Below are calculated values of Young's modulus, longitudinal speed of sound and volume per atom for 16 crystals that contain nitrogen. The calculations used SevenNet-0 in SevenNet 0.13.0.

\begin{tabular}{lrrrr}
\hline
crystal & structure & Young's modulus (GPa) & longitudinal speed of sound (km/s) & volume per atom (Å³) \\
\hline
HfTaNbN3 & Amm2 & 358.1 & 6.289 & 11.353 \\
Gd2TiN3 & Immm & 209.2 & 5.666 & 13.307 \\
Ti3CN2 & P-3m1 & 394.1 & 9.810 & 9.799 \\
Hf2Ti2VN5 & R3m & 227.3 & 6.333 & 10.366 \\
Al3GaIn2P2N4 & P1 & 102.3 & 5.780 & 15.272 \\
Zr4Hf2CN5 & P3m1 & 279.7 & 6.627 & 12.241 \\
Sc4AlGaN6 & P4/mmm & 328.2 & 9.379 & 10.743 \\
HfTa2Nb4N7 & C2/m & 260.9 & 6.358 & 11.115 \\
NbMo2CN2 & P3m1 & 285.8 & 7.305 & 10.713 \\
Ta6CN2 & P-31m & 217.7 & 5.017 & 13.744 \\
B2PN & I-42d & 211.3 & 9.206 & 8.409 \\
Hf2Ti2MoN5 & R3m & 212.3 & 5.984 & 10.532 \\
ZrTiN2 & P4/mmm & 302.1 & 8.232 & 11.099 \\
WMo7N8 & Cm & 366.3 & 7.390 & 10.288 \\
ScGa3N4 & Pm-3m & 310.5 & 7.855 & 10.314 \\
Hf2N2O & I4/mmm & 74.0 & 4.685 & 17.420 \\
\hline
\end{tabular}

In this table, the longitudinal speed of sound tends to be lower where the volume per atom is larger. Zr4Hf2CN5 has a larger volume per atom than Hf2Ti2MoN5, at 12.241 Å³ against 10.532 Å³. Yet its longitudinal speed of sound is higher, at 6.627 km/s against 5.984 km/s. Sc4AlGaN6 and WMo7N8 form a further exception. Sc4AlGaN6 has the larger volume per atom, 10.743 Å³ against 10.288 Å³, yet its longitudinal speed of sound is higher, 9.379 km/s against 7.390 km/s.